The table lists the density and volume per atom of 6 crystals of space group P6_3/mmc, all calculated with PET-OMat-S in UPET.

| crystal | density (g/cm³) | volume per atom (Å³) |
|---|---|---|
| CsCdBr3 | 4.289 | 37.6 |
| RbMnBr3 | 3.797 | 33.3 |
| CaCuBi | 6.887 | 25.1 |
| Hf2SN2 | 9.714 | 14.3 |
| Ni | 9.034 | 10.8 |
| HfCr2 | 10.530 | 14.8 |

No crystal in the table exceeds HfCr2 in density (10.530 g/cm³), and none falls below RbMnBr3 (3.797 g/cm³). Sorting the table by volume per atom shows the density decreasing for the most part. HfCr2 and Ni do not fit the pattern. With 14.8 Å³, HfCr2 has a larger volume per atom than Ni with 10.8 Å³, yet the density of HfCr2 (10.530 g/cm³) is higher than that of Ni (9.034 g/cm³). The greater density of HfCr2 compared with Ni, despite its larger volume per atom, is explained by the mean atomic mass: 94.16 u for HfCr2 against 58.69 u for Ni.